## The density and volume per atom of crystals of space group P6_3/mcm from calculation

Calculations with PBE in Quantum ESPRESSO 7.5 gave the density and volume per atom for 9 crystals of space group P6_3/mcm, which are tabulated below. Unlike the other columns, the mean atomic mass was derived from the formula rather than calculated.

```json
[
  {"crystal": "Li2CO3", "mean atomic mass (u)": 12.3, "density (g/cm³)": 2.44, "volume per atom (Å³)": 8.38},
  {"crystal": "Nb5P6", "mean atomic mass (u)": 59.1, "density (g/cm³)": 5.78, "volume per atom (Å³)": 16.98},
  {"crystal": "Sc5Si3", "mean atomic mass (u)": 38.6, "density (g/cm³)": 3.26, "volume per atom (Å³)": 19.67},
  {"crystal": "Sc5Ge3", "mean atomic mass (u)": 55.3, "density (g/cm³)": 4.53, "volume per atom (Å³)": 20.30},
  {"crystal": "Sc5FeSb3", "mean atomic mass (u)": 71.8, "density (g/cm³)": 5.62, "volume per atom (Å³)": 21.20},
  {"crystal": "Sc5PtSb3", "mean atomic mass (u)": 87.2, "density (g/cm³)": 6.66, "volume per atom (Å³)": 21.76},
  {"crystal": "Sc5Sn3", "mean atomic mass (u)": 72.6, "density (g/cm³)": 5.11, "volume per atom (Å³)": 23.59},
  {"crystal": "Sc5Pb3", "mean atomic mass (u)": 105.8, "density (g/cm³)": 7.14, "volume per atom (Å³)": 24.62},
  {"crystal": "La5Pb3", "mean atomic mass (u)": 164.5, "density (g/cm³)": 7.68, "volume per atom (Å³)": 35.56}
]
```

Across the table, the volume per atom and the mean atomic mass mostly increased together. Against this tendency, the volume per atom of Sc5Si3 (19.67 Å³) exceeded that of Nb5P6 (16.98 Å³), while the mean atomic mass of Sc5Si3, at 38.6 u, was lower than that of Nb5P6, at 59.1 u. Replacing one element by the next heavier member of its group increased the volume per atom at each step: Sc5Si3 19.67 Å³, Sc5Ge3 20.30 Å³, Sc5Sn3 23.59 Å³, Sc5Pb3 24.62 Å³. The extremes of the volume per atom were 35.56 Å³ for La5Pb3 and 8.38 Å³ for Li2CO3.